The density of states near the Fermi level and work function of films with (100) faces that contain silicon

For 10 films with (100) faces that contain silicon, the density of states near the Fermi level and work function were calculated with AM05 in SIESTA, and the results are collected in the following table. All calculations were performed on structures that had been relaxed with PBEsol beforehand.

| crystal | crystal structure | film | DOS within 0.2 eV of the Fermi level (states/eV per atom) | work function (eV) |
|---|---|---|---|---|
| NiSi(100) | Pnma | 10.2 Å | 0.43 | 4.62 |
| SiC(100) | Ama2 | 4.3 Å | 0.25 | 4.71 |
| CoNiSi2(100) | P2_1 | 13.2 Å | 0.34 | 4.83 |
| ZrCuSi2(100) | P4/nmm | 7.3 Å | 0.57 | 4.10 |
| TiTaSi3Ge(100) | C2 | 6.3 Å | 0.57 | 4.16 |
| BaPtSi3(100) | I4mm | 6.6 Å | 0.50 | 3.34 |
| WMoSi4(100) | C2/m | 11.7 Å | 0.40 | 4.36 |
| YAlSi(100) | Cmcm | 4.0 Å | 0.47 | 3.15 |
| NiPdSi2(100) | Pmn2_1 | 5.1 Å | 0.38 | 4.39 |
| LaMnSi(100) | P4/nmm | 10.0 Å | 0.81 | 2.43 |

At one end of the range lies LaMnSi(100), with a density of states near the Fermi level of 0.81 states/eV per atom, and at the other end lies SiC(100), with a density of states near the Fermi level of 0.25 states/eV per atom. A tendency is seen for the density of states near the Fermi level to decrease as the work function increases: crystals with a larger work function mostly show a lower density of states near the Fermi level. An exception is provided by TiTaSi3Ge(100) and YAlSi(100). The work function is larger for TiTaSi3Ge(100), at 4.16 eV compared with 3.15 eV, yet the density of states near the Fermi level of TiTaSi3Ge(100) is higher, at 0.57 states/eV per atom compared with 0.47 states/eV per atom.